The table below lists the band gap, ionisation energy and electron affinity of 11 single layers, as calculated with rVV10 in Quantum ESPRESSO. Before these calculations, the crystal structures had been relaxed with a different method, PBE+D3(BJ).

```json
[
  {"crystal": "WS2", "band gap (eV)": 1.944, "ionisation energy (eV)": 5.816, "electron affinity (eV)": 3.9},
  {"crystal": "HfSeS", "band gap (eV)": 0.781, "ionisation energy (eV)": 5.817, "electron affinity (eV)": 5.0},
  {"crystal": "WMoS4", "band gap (eV)": 1.794, "ionisation energy (eV)": 5.942, "electron affinity (eV)": 4.1},
  {"crystal": "GaSe", "band gap (eV)": 1.931, "ionisation energy (eV)": 5.986, "electron affinity (eV)": 4.1},
  {"crystal": "MoS2", "band gap (eV)": 1.790, "ionisation energy (eV)": 6.060, "electron affinity (eV)": 4.3},
  {"crystal": "PbI2", "band gap (eV)": 2.437, "ionisation energy (eV)": 6.400, "electron affinity (eV)": 4.0},
  {"crystal": "PtS2", "band gap (eV)": 1.801, "ionisation energy (eV)": 6.506, "electron affinity (eV)": 4.7},
  {"crystal": "ZrP2H2O6", "band gap (eV)": 4.343, "ionisation energy (eV)": 6.635, "electron affinity (eV)": 2.3},
  {"crystal": "SnS2", "band gap (eV)": 1.505, "ionisation energy (eV)": 6.854, "electron affinity (eV)": 5.3},
  {"crystal": "ZrHfO4", "band gap (eV)": 4.481, "ionisation energy (eV)": 8.000, "electron affinity (eV)": 3.5},
  {"crystal": "MgCl2", "band gap (eV)": 5.964, "ionisation energy (eV)": 8.303, "electron affinity (eV)": 2.3}
]
```

In general, a larger electron affinity goes along with a smaller band gap in these crystals, with some exceptions. One exception is PbI2 compared with WS2. Although the electron affinity of PbI2 is larger, at 4.0 eV against 3.9 eV, its band gap of 2.437 eV is larger than the 1.944 eV of WS2. A mean band gap of 1.603 eV is found for the 6 crystals that contain sulfur, and one of 3.831 eV for the remaining crystals. Among all entries, MgCl2 shows the largest band gap and HfSeS the smallest band gap, with values of 5.964 eV and 0.781 eV respectively.